Using MACE and MACE-MPA-0, the elastic constant C33, bulk modulus and mean nearest-neighbour distance were calculated for 17 crystals that contain tellurium. The results are tabulated below.

```
crystal        structure  C33 (GPa)  bulk modulus (GPa)  mean nearest-neighbour distance (Å)
Mg3Te2Se           P-3m1       90.0               47.52                               2.8905
CoNiTe4            P-3m1       47.8               47.94                               2.5783
LiInTe2             P3m1       32.9               20.83                               2.7525
Ta3Te4            P6_3/m      125.1               58.47                               2.8032
LaYTe3              P3m1       45.5               39.78                               3.1553
Ba2TiTe4          I4/mmm       71.5               36.19                               2.9701
HfWTe8              P422       81.8               36.19                               2.8605
Ge4Te3Se             R3m       29.7               30.73                               2.7368
Mn2TeSe            P-6m2       71.9               45.49                               2.7581
MgSnPb4Te6         P-3m1       61.6               39.13                               3.1959
BaSrCuTeO2        P4/mmm       82.0               59.28                               2.5045
LuTiTeO6            P312      172.1              148.79                               2.0271
Zn4Hg4TeSe3S4       P3m1      102.0               49.55                               2.4612
Mg2Zn2TeSe3          R3m       88.9               44.92                               2.5665
GeSnTeSe             R3m       26.1               28.39                               2.8528
MgHgTe2           P6_3mc       56.9               34.17                               2.8376
BaTeO4            I4_1/a       79.7               57.36                               2.0102
```

Of all entries, LuTiTeO6 shows the highest bulk modulus (148.79 GPa). At the other end stands LiInTe2, with 20.83 GPa. There is a general tendency for the bulk modulus to increase along with the elastic constant C33, with some departures from it. The trend does not hold for HfWTe8 and CoNiTe4. Although the elastic constant C33 of HfWTe8 is higher (81.8 GPa compared with 47.8 GPa), its bulk modulus of 36.19 GPa is lower than the 47.94 GPa of CoNiTe4. A mean bulk modulus of 88.48 GPa is found for the 3 crystals that contain oxygen, against 39.95 GPa for all other entries.